The table lists minimum direct gaps for 9 crystals that contain molybdenum, calculated with PBE in GPAW. Before these calculations, all structures had been relaxed with PBEsol. Mean atomic mass is fixed by the formula and is not a calculated quantity.

| crystal | mean atomic mass (u) | minimum direct gap (eV) |
|---|---|---|
| WMoO6 (P42_12) | 46.97 | 0.257 |
| W3MoO12 (Amm2) | 52.47 | 0.385 |
| W3MoO12 (I4mm) | 52.47 | 0.393 |
| W3MoO12 (P4) | 52.47 | 0.732 |
| W2MoO9 (Cmmm) | 50.64 | 1.015 |
| MoTe2O9 (Cmmm) | 41.26 | 1.506 |
| CrMoO6 (Amm2) | 30.49 | 2.033 |
| CdMoSiO6 (P312) | 36.94 | 2.103 |
| Li2TiMoO6 (R3) | 25.37 | 3.181 |

The minimum direct gap of Li2TiMoO6, 3.181 eV, is the largest in the table. That of WMoO6, 0.257 eV, is the smallest. The table shows a tendency toward a lower mean atomic mass in crystals with a larger minimum direct gap. One exception: W3MoO12 (P4), with minimum direct gap 0.732 eV, has a mean atomic mass of 52.47 u, while WMoO6, with minimum direct gap 0.257 eV, has 46.97 u. So W3MoO12 (P4) has the larger minimum direct gap but its mean atomic mass is higher.